Below are 6 crystals of space group P-62m. For each, the lattice parameter c, formation energy, mean nearest-neighbour distance and density of states near the Fermi level are given. The values come from optB88-vdW calculations in SIESTA.

| crystal | c (Å) | formation energy (eV/atom) | mean nearest-neighbour distance (Å) | DOS within 0.2 eV of the Fermi level (states/eV per atom) |
|---|---|---|---|---|
| TiIrSi | 3.82 | -0.92 | 2.52 | 0.74 |
| HfRuB | 3.20 | -0.77 | 2.42 | 0.26 |
| HfCoB | 3.32 | -0.71 | 2.33 | 0.38 |
| HfFeB | 3.17 | -0.64 | 2.33 | 0.47 |
| HfMnB | 3.31 | -0.57 | 2.36 | 0.63 |
| TiCoSi | 3.72 | -0.75 | 2.42 | 0.77 |

Of all entries, TiCoSi has the highest density of states near the Fermi level: 0.77 states/eV per atom. At the other end is HfRuB, with 0.26 states/eV per atom. There is a positive tendency. Where the density of states near the Fermi level is higher, the lattice parameter c is mostly larger too. Compare HfFeB and HfRuB. The density of states near the Fermi level of HfFeB is higher: 0.47 states/eV per atom against 0.26 states/eV per atom. But its lattice parameter c is smaller: 3.17 Å against 3.20 Å.